### Band gaps of crystals that contain thallium

We calculate the band gaps of 7 crystals that contain thallium with LDA, running ABINIT 10.8.3, and collect the results in this table. The crystal structures come from an earlier relaxation with r2SCAN. The formula alone fixes the mean atomic mass, so this column is not a calculated result.

```
crystal          structure  mean atomic mass (u)  band gap (eV)
Tl3SbBr6             Fm-3m                   121            0.8
TlAgS                 Pnma                   115            0.3
InTlS2            P6_3/mmc                    96            0.2
Tl2TeS4               I4/m                    95            0.8
InTlTeS4               I-4                    82            0.9
ScTlS2            P6_3/mmc                    78            0.8
ZnTlF3    cubic perovskite                    65            3.8
```

The data show a tendency for the mean atomic mass to fall as the band gap rises, so crystals with a larger band gap mostly show a lower mean atomic mass. The tendency does not hold for Tl3SbBr6 and InTlS2. Although Tl3SbBr6 has a larger band gap (0.8 eV, against 0.2 eV for InTlS2), its mean atomic mass of 121 u is higher than the 96 u of InTlS2.

As a rule, LDA underestimates band gaps compared with measurements.